Band gap, density and mean nearest-neighbour distance computed for crystals of three elements

Calculations with PBEsol+U in Quantum ESPRESSO gave the band gap, density and mean nearest-neighbour distance of the 9 crystals of three elements listed here. Mean atomic masses were taken from the composition given by each formula and were not part of the calculated results.

```
crystal,structure,band gap (eV),density (g/cm³),mean nearest-neighbour distance (Å),mean atomic mass (u)
HfSiO4,Cmmm,1.849,7.379,1.8480,45.10
CuScO2,R-3m,2.820,4.608,1.9028,35.12
MgZnO2,P-4m2,2.201,4.240,1.9735,30.42
HfTiO4,I-4m2,2.636,6.331,1.9829,48.39
LiCrO2,R-3m,2.450,4.254,2.0389,22.73
InCuSe2,P6_3/mmc,0.261,5.321,2.3741,84.08
TlCuSe2,I-42d,0.000,7.000,2.4792,106.47
Cd4Se3S,P-43m,0.547,5.455,2.5772,89.83
ZnHg3Te4,Amm2,0.000,7.389,2.7388,147.19
```

The table showed a tendency for crystals of larger mean nearest-neighbour distance to have a higher mean atomic mass. Not every crystal followed this tendency. LiCrO2, with a mean nearest-neighbour distance of 2.0389 Å, had a larger mean nearest-neighbour distance than HfSiO4 (1.8480 Å), yet its mean atomic mass of 22.73 u was lower than the 45.10 u of HfSiO4. The largest mean nearest-neighbour distance was calculated for ZnHg3Te4, at 2.7388 Å, and the smallest mean nearest-neighbour distance for HfSiO4, at 1.8480 Å.